# Layer spacing and mean nearest-neighbour distance of sheets that contain germanium, computed values

All layer spacing and mean nearest-neighbour distance values for the 6 sheets that contain germanium below were calculated in VASP at the LDA level.

\begin{tabular}{lrrr}
\hline
crystal & form & layer spacing (Å) & mean nearest-neighbour distance (Å) \\
\hline
GeC & turned 180°, C over Ge & 3.26 & 1.863 \\
GePbTeC & 3 layers & 8.95 & 2.268 \\
GeSb2Te4 & 2 layers & 13.48 & 2.945 \\
GeSeS & 3 layers & 5.80 & 2.456 \\
GeBi2Te4 & 2 layers & 13.50 & 3.000 \\
Ge2P2Te & 2 layers & 10.02 & 2.404 \\
\hline
\end{tabular}

In general, a larger layer spacing goes along with a larger mean nearest-neighbour distance in this set. The tendency does not hold for every pair. GePbTeC has the larger layer spacing (8.95 Å against 5.80 Å for GeSeS), yet its mean nearest-neighbour distance of 2.268 Å is smaller than that of GeSeS, at 2.456 Å.